Table of Poisson's ratio and elastic constant C44 for crystals that contain nitrogen

The table holds 7 crystals that contain nitrogen with their Poisson's ratio and elastic constant C44, all calculated with PBE using the unnamed code.

| crystal | Poisson's ratio | C44 (GPa) |
|---|---|---|
| GaBPN (P3m1) | 0.2008 | 84.1 |
| WMoN2 (P3m1) | 0.3776 | 50.9 |
| Ca6GaN5 (P6_3/mcm) | 0.3242 | 11.2 |
| In2PN (P3m1) | 0.3189 | 27.3 |
| SrLiN (P4_2/mmc) | 0.2784 | 23.6 |
| In3AsN2 (I-4m2) | 0.3550 | 36.7 |
| Fe4N (Pm-3m) | 0.3747 | 37.5 |

Sorting by the elastic constant C44 does not bring the Poisson's ratio into any recognisable order.